# Longitudinal speed of sound, minimum optical phonon frequency, formation energy and density for a set of crystals that contain gallium

Calculations with PET-OMAD-S in UPET gave the longitudinal speed of sound, minimum optical phonon frequency, formation energy and density of 17 crystals that contain gallium, which are collected in this table.

```
crystal       structure  longitudinal speed of sound (km/s)  min. optical phonon at Γ (cm⁻¹)  formation energy (eV/atom)  density (g/cm³)
GaMoAs             I4mm                                6.01                           171.70                     −0.2526            8.927
GaInN2            P-4m2                                6.10                           140.20                     −0.2626            6.612
ScGa4InN6            Cm                                6.66                            94.96                     −0.6629            5.810
Y2GaN3               Cm                                5.83                            75.47                     −1.1920            5.346
GaCu6Pb            Pmm2                                3.87                            67.89                      0.0552           10.159
Ga3SbAsP             Cm                                4.65                            65.07                     −0.2551            5.149
Al4GaP5             R3m                                7.18                            61.47                     −0.5350            2.707
Sc2ZnGa          P4/mmm                                5.20                            60.13                     −0.5501            5.188
Ga3BiAs2          I-4m2                                3.88                            46.93                     −0.1461            6.175
Ga3InSb4          P-43m                                3.79                            44.17                     −0.1012            5.612
LiGaTe2           I-42d                                3.03                            42.22                     −0.5800            4.702
GaIn4As5            R3m                                3.99                            30.80                     −0.2029            5.519
Al2Ga5Sb3As4        R3m                                4.44                            29.92                     −0.2169            5.012
Ga5Bi3P2           Imm2                                3.57                            28.19                     −0.0576            6.555
Ga2InBi2Sb         P3m1                                3.09                            23.04                      0.0129            6.733
GaIn3Te3Se         Immm                                3.31                           −71.81                     −0.2943            6.757
GaBSbAs            Immm                                4.28                          −289.95                      0.7286            6.375
```

The highest longitudinal speed of sound in the table, 7.18 km/s, was found for Al4GaP5. The lowest, 3.03 km/s, was found for LiGaTe2. The minimum optical phonon frequency tended to follow the longitudinal speed of sound. Crystals whose longitudinal speed of sound was higher generally showed a higher minimum optical phonon frequency. One counterexample was GaBSbAs, whose longitudinal speed of sound of 4.28 km/s was higher than that of LiGaTe2, at 3.03 km/s. Its minimum optical phonon frequency, −289.95 cm⁻¹, was nevertheless lower than the 42.22 cm⁻¹ found for LiGaTe2. In the comparison of Al2Ga5Sb3As4 with GaCu6Pb, the tendency was broken as well. The longitudinal speed of sound of Al2Ga5Sb3As4 was higher than that of GaCu6Pb (4.44 km/s against 3.87 km/s), but its minimum optical phonon frequency was lower (29.92 cm⁻¹ against 67.89 cm⁻¹). Splitting the table into the 3 crystals that contain nitrogen and the rest gave mean longitudinal speeds of sound of 6.20 km/s and 4.31 km/s. The phonon frequencies below included negative values. By convention these represented imaginary frequencies, and they marked the structure as not stable in this form.